For 9 crystals of space group Fmm2 that contain gallium, the table gives the Young's modulus, lattice parameter b and lattice parameter c as calculated in UPET at the PET-OMAD-S level.

```
crystal        Young's modulus (GPa)  b (Å)    c (Å)
ZrHf3Ga2                         144  9.401   9.3117
Zr3HfGa2                         133  9.303   9.4265
Ga2In2AsN3                       138  7.207  10.0047
Ga2In2As3N                        92  7.957  11.1324
Al2Ga2SbAs3                       88  8.195  11.5549
Al3GaSb2As2                       81  8.361  11.8413
Al2GaInSb2As2                     71  8.522  11.9978
Al2Ga2Sb3As                       77  8.519  12.0090
GaInAg2Te4                        47  8.895  12.7754
```

The lattice parameter c and the Young's modulus tend to move in opposite directions: a larger lattice parameter c usually comes with a lower Young's modulus. Ga2In2AsN3 and Zr3HfGa2 go against this tendency. Ga2In2AsN3 has the larger lattice parameter c (10.0047 Å against 9.4265 Å), yet its Young's modulus is higher: 138 GPa against 133 GPa. ZrHf3Ga2 has the highest Young's modulus in the table, 144 GPa, and GaInAg2Te4 has the lowest Young's modulus, 47 GPa. The mean Young's modulus is 79 GPa among the 4 crystals that contain antimony and 111 GPa among the rest.